Results for point defects in crystals that contain tantalum: maximum atomic spin moment and gap between filled and empty levels

We calculate the maximum atomic spin moment and gap between filled and empty levels of 8 point defects in crystals that contain tantalum with DD-RSH-CAM, using the unnamed code, and collect the values in the table below. The calculations start from crystal structures relaxed with r2SCAN.

```
crystal   crystal structure                        defect  max. spin moment of an atom (μB)  gap between filled and empty levels (eV)
MgTa2O6            P4_2/mnm    Ru-doped, cell of 36 atoms                             2.038                                      3.82
ScHfTaO6             P4_2nm  Ta vacancy, cell of 35 atoms                             1.315                                      2.93
Ta2O5                  Cmmm                      8.33% Mo                             0.621                                      3.32
ScTaO4                 P2/c    Mo-doped, cell of 24 atoms                             0.614                                      3.32
YTaO4                  P2/c    Sn-doped, cell of 24 atoms                             0.435                                      0.92
LiTaO3                  R3c    Se-doped, cell of 40 atoms                             0.414                                      0.00
Y3TaO7                 Cmcm    Hf-doped, cell of 44 atoms                             0.408                                      2.55
TaInO4                 P2/c                       3.12% H                             0.147                                      1.54
```

The maximum atomic spin moment is largest for Ru-doped MgTa2O6, at 2.038 μB, and smallest for TaInO4 with 3.12% H, at 0.147 μB. In most cases, a crystal with a larger gap between filled and empty levels also has a larger maximum atomic spin moment. The tendency does not hold for Hf-doped Y3TaO7 and Sn-doped YTaO4. With 2.55 eV against 0.92 eV, Hf-doped Y3TaO7 has the larger gap between filled and empty levels, yet its maximum atomic spin moment is smaller: 0.408 μB against 0.435 μB.